We calculated mean nearest-neighbour distance and density for 11 crystals with the fluorite structure. The runs used PET-OMAD-S in UPET. Results are in the table. Unlike the other columns, mean atomic mass is not a calculated value. It is set by the formula.

| crystal | mean nearest-neighbour distance (Å) | mean atomic mass (u) | density (g/cm³) |
|---|---|---|---|
| AuSb2 | 2.932 | 147 | 9.422 |
| GeO2 | 2.065 | 35 | 6.409 |
| ZnGa2 | 2.596 | 68 | 6.317 |
| CdH2 | 2.153 | 38 | 6.185 |
| ZnF2 | 2.162 | 34 | 5.515 |
| LaH2 | 2.422 | 47 | 5.351 |
| TiO2 | 2.069 | 27 | 4.865 |
| SrI2 | 3.422 | 114 | 4.596 |
| ZrS2 | 2.673 | 52 | 4.385 |
| CaBr2 | 3.049 | 67 | 3.802 |
| MgF2 | 2.137 | 21 | 3.445 |

The mean nearest-neighbour distance of SrI2 is the largest in the set (3.422 Å). The mean nearest-neighbour distance of GeO2 is the smallest (2.065 Å). In most cases, a larger mean nearest-neighbour distance goes with a higher mean atomic mass. MgF2 and GeO2 do not fit. With 2.137 Å against 2.065 Å, MgF2 has the larger mean nearest-neighbour distance. Its mean atomic mass, 21 u, is nonetheless lower than that of GeO2, 35 u.